Crystals that contain bismuth: formation energy and mean nearest-neighbour distance

For 18 crystals that contain bismuth, the table gives the formation energy and mean nearest-neighbour distance as calculated with MACE-MPA-0 in MACE. The mean atomic mass comes from the formula alone, not from the calculations.

\begin{tabular}{lrrrr}
\hline
crystal & structure & formation energy (eV/atom) & mean atomic mass (u) & mean nearest-neighbour distance (Å) \\
\hline
Pt4Bi7Sb & R3 & -0.2857 & 197 & 2.79 \\
BaAuBi & P6\_3/mmc & -0.7987 & 181 & 3.14 \\
GaBi & R-3m & 0.1313 & 139 & 3.27 \\
Bi2Se3 & Pnma & -0.3877 & 131 & 2.80 \\
GeBiSbTe4 & I-4m2 & -0.0762 & 131 & 3.03 \\
K3Ag3Bi2 & P-6m2 & 0.0035 & 107 & 3.13 \\
Bi2O3 & P-4b2 & -1.1743 & 93 & 2.19 \\
SrPbBi4O8 & Amm2 & -1.5266 & 90 & 2.33 \\
Ba10Al10InBi & Pmm2 & -0.3442 & 89 & 3.19 \\
GeBiSbS4 & I-4m2 & -0.1724 & 76 & 2.75 \\
Na2Bi2SO3 & Imm2 & -1.2388 & 68 & 2.35 \\
ScBiO3 & Cc & -2.5214 & 60 & 2.13 \\
KLaZrBiO6 & F-43m & -2.3990 & 57 & 2.28 \\
AlBiO3 & C2/m & -2.0631 & 57 & 1.98 \\
BaNaZrBiO6 & P4\_2/mmc & -2.2974 & 56 & 2.28 \\
KZr2BiO6 & Fm-3m & -2.5342 & 53 & 2.26 \\
LaAl2BiO6 & P4\_2/mcm & -2.8240 & 50 & 2.04 \\
Li2GaBiO4 & P-3m1 & -1.5414 & 45 & 1.91 \\
\hline
\end{tabular}

Crystals with a higher formation energy mostly have a larger mean nearest-neighbour distance as well. Li2GaBiO4 and KZr2BiO6 run against this tendency. Li2GaBiO4 has the higher formation energy, −1.5414 eV/atom against −2.5342 eV/atom, but its mean nearest-neighbour distance, 1.91 Å, is smaller than the 2.26 Å of KZr2BiO6. The largest mean nearest-neighbour distance belongs to GaBi (3.27 Å), the smallest mean nearest-neighbour distance to Li2GaBiO4 (1.91 Å).

Calculations of this kind do not show whether all of these crystals can be made. Some of them exist only on paper.